This table collects calculated values of effective hole mass and effective electron mass for 12 crystals that contain arsenic. The calculations used MS2 as implemented in VASP. The mean atomic mass in the table comes from the chemical formula, not from the calculations.

```
crystal,structure,hole mass (mₑ),electron mass (mₑ),mean atomic mass (u)
Sn3As4,P-43m,0.4,0.21,94
Al3Ga2Sb4As,Imm2,0.2,0.12,78
Al2GaSb2As,P3m1,0.2,0.18,74
AlGaSbAs,R3m,0.2,0.23,73
Al2BSb2As,P3m1,0.2,0.17,64
CaAs2C,R-3m,0.3,0.84,50
KAs4IO6,P6/mmm,0.9,0.37,47
KAs4BrO6,P6/mmm,1.1,0.38,43
Al2AsP,R3m,0.3,0.33,40
KAs4ClO6,P6/mmm,1.4,0.38,39
SrAs2O6,P-31m,3.4,0.44,37
B6As,R-3m,0.6,0.33,20
```

- Consider KAs4ClO6 1.4 mₑ, KAs4BrO6 1.1 mₑ, KAs4IO6 0.9 mₑ. These crystals differ in a single element from one group, and their effective hole mass drops with every step down the group.
- The effective hole mass broadly follows the effective electron mass.
- One exception is CaAs2C. Its effective electron mass of 0.84 mₑ exceeds the 0.37 mₑ of KAs4IO6, but its effective hole mass (0.3 mₑ) is smaller than that of KAs4IO6 (0.9 mₑ).
- Of the crystals in the table, 4 contain oxygen. Their effective hole mass averages 1.7 mₑ, against 0.3 mₑ for the others.